Calculated bulk modulus, formation energy and longitudinal speed of sound of crystals of space group P-4m2

In this round I calculated bulk modulus, formation energy and longitudinal speed of sound for 8 crystals of space group P-4m2 using UPET 0.3.1 with PET-OMAD-S, and I list the values here.

```
crystal	bulk modulus (GPa)	formation energy (eV/atom)	longitudinal speed of sound (km/s)
GaBP2	114.70	-0.220	7.381
Al3InSb2As2	53.78	-0.201	4.532
Si5Ge3	79.69	0.009	6.335
InBP2	99.82	0.031	6.258
Li3MgCd4	45.21	-0.254	3.620
Li3MgAl4	46.09	-0.076	6.062
SiGe2C	110.47	0.455	6.469
AlBP2	111.32	-0.259	8.537
```

- Of the crystals in the table, AlBP2 has the highest longitudinal speed of sound (8.537 km/s) and Li3MgCd4 the lowest longitudinal speed of sound (3.620 km/s).
- As far as I can see, the longitudinal speed of sound tends to follow the bulk modulus: where the bulk modulus is higher, the longitudinal speed of sound is usually higher too.
- The trend does not hold for GaBP2 and AlBP2. Although the bulk modulus of GaBP2 is higher (114.70 GPa compared with 111.32 GPa), its longitudinal speed of sound of 7.381 km/s is lower than the 8.537 km/s of AlBP2.